Here we compare 12 crystals that contain oxygen. For each, the table gives the maximum zone-centre phonon frequency without LO shift, density, volume per atom and minimum optical phonon frequency. These were calculated with SevenNet-l3i5, using SevenNet 0.13.0.

\begin{tabular}{lrrrr}
\hline
crystal & max. phonon at Γ, no LO shift (cm⁻¹) & density (g/cm³) & volume per atom (Å³) & min. optical phonon at Γ (cm⁻¹) \\
\hline
Mg2ScTaO6 (P4/mmm) & 818 & 4.8 & 12.76 & -244.45 \\
TaV3O8 (Cmmm) & 805 & 5.8 & 10.93 & 53.32 \\
CaAlPbBiO6 (F-43m) & 760 & 7.5 & 12.90 & -208.11 \\
VGaO4 (Cmmm) & 748 & 5.0 & 10.29 & -194.26 \\
NaZr2BiO6 (Pmm2) & 734 & 5.7 & 14.80 & -51.69 \\
SrAl2PbO6 (R32) & 730 & 6.7 & 11.05 & -139.55 \\
Hf2TiTaO8 (P2/m) & 724 & 8.1 & 12.14 & 72.08 \\
LiAlO2 (Cmmm) & 723 & 2.5 & 10.78 & 103.16 \\
ZrGeO4 (P-4m2) & 702 & 5.7 & 11.16 & -86.57 \\
Sr2TiGeO6 (P-3m1) & 674 & 4.8 & 13.63 & -94.16 \\
LaTiBiO6 (P312) & 611 & 6.2 & 14.74 & 77.07 \\
NaAgO (P4/mmm) & 485 & 5.1 & 16.05 & 120.95 \\
\hline
\end{tabular}

- The maximum zone-centre phonon frequency without LO shift is highest for Mg2ScTaO6 (818 cm⁻¹). It is lowest for NaAgO (485 cm⁻¹).
- The minimum optical phonon frequency and the maximum zone-centre phonon frequency without LO shift tend to move in opposite directions. A higher minimum optical phonon frequency mostly comes with a lower maximum zone-centre phonon frequency without LO shift.
- One exception is TaV3O8 against SrAl2PbO6. TaV3O8 has the higher minimum optical phonon frequency (53.32 cm⁻¹ against -139.55 cm⁻¹). Yet its maximum zone-centre phonon frequency without LO shift is higher: 805 cm⁻¹ against 730 cm⁻¹.

Negative values in the phonon table are not physical frequencies. They represent imaginary frequencies. An imaginary frequency tells us that the structure cannot remain stable as it is.